The table lists the density of states near the Fermi level, work function and surface energy of 9 films that contain hafnium. All values were calculated with PBE in GPAW.

| crystal | crystal structure | film | DOS within 0.2 eV of the Fermi level (states/eV per atom) | work function (eV) | surface energy (J/m²) |
|---|---|---|---|---|---|
| Hf2CN(100) | C2/m | 9.7 Å | 0.382 | 3.23 | 3.28 |
| HfNbC2(11-20) | R-3m | 9.7 Å | 0.377 | 3.62 | 3.32 |
| ZrHf3N4(100) | Imm2 | 6.3 Å | 0.599 | 3.87 | 2.45 |
| HfTa2O6(10-10) | P-3m1 | 12.6 Å | 0.384 | 3.13 | 0.51 |
| HfSn2(0001) | P6_222 | 10.3 Å | 0.682 | 3.98 | 1.17 |
| HfTi2C3(10-10) | P-3m1 | 5.5 Å | 0.734 | 4.18 | 3.95 |
| Zr2HfN3(100) | P2_1/m | 11.2 Å | 0.377 | 3.76 | 2.44 |
| HfTi2N3(010) | Immm | 6.5 Å | 0.385 | 2.66 | 1.31 |
| Zr2HfCN2(010) | Immm | 9.2 Å | 0.246 | 2.49 | 1.48 |

A larger work function tended to go with a higher density of states near the Fermi level in this table. Not every pair followed it. Zr2HfN3(100) had a larger work function than HfTi2N3(010) (3.76 eV against 2.66 eV), but a density of states near the Fermi level of 0.377 states/eV per atom, which was lower than the 0.385 states/eV per atom of HfTi2N3(010).

Averaged over the 5 crystals that contain nitrogen, the work function was 3.20 eV. For the remaining crystals the mean was 3.73 eV. Of all entries, HfTi2C3(10-10) had the largest work function, at 4.18 eV, and Zr2HfCN2(010) the smallest, at 2.49 eV.